In the table that follows, 11 crystals of space group P2_1 that contain germanium are listed together with their lattice parameter b and lattice parameter a, as calculated with PBEsol in GPAW.

| crystal | b (Å) | a (Å) |
|---|---|---|
| Fe2SiGe | 4.524 | 4.525 |
| Ni2SiGe | 4.528 | 4.590 |
| CoNiGe2 | 4.618 | 4.606 |
| CoReGe2 | 4.685 | 4.797 |
| CoIrGe2 | 4.736 | 4.733 |
| CoPdGe2 | 4.753 | 4.771 |
| Re2SiGe | 4.823 | 4.822 |
| IrMoGe2 | 4.842 | 4.934 |
| SiGeN2O | 5.000 | 5.389 |
| TiGeN2O | 5.238 | 5.761 |
| SiGeAs2O | 6.092 | 6.040 |

Among the crystals listed, SiGeAs2O has the largest lattice parameter b, at 6.092 Å, whereas the smallest lattice parameter b, 4.524 Å, belongs to Fe2SiGe. A tendency is seen for the lattice parameter a to increase with the lattice parameter b: crystals with a larger lattice parameter b mostly show a larger lattice parameter a. Comparison of CoIrGe2 with CoReGe2 shows a departure from this pattern. The lattice parameter b of CoIrGe2 is larger (4.736 Å compared with 4.685 Å), whereas its lattice parameter a is smaller (4.733 Å compared with 4.797 Å). Of the crystals listed, 3 contain oxygen. Their mean lattice parameter b is 5.443 Å, against 4.689 Å for the others. The calculations do not establish that every one of these crystals can be made, and a number of them exist only on paper.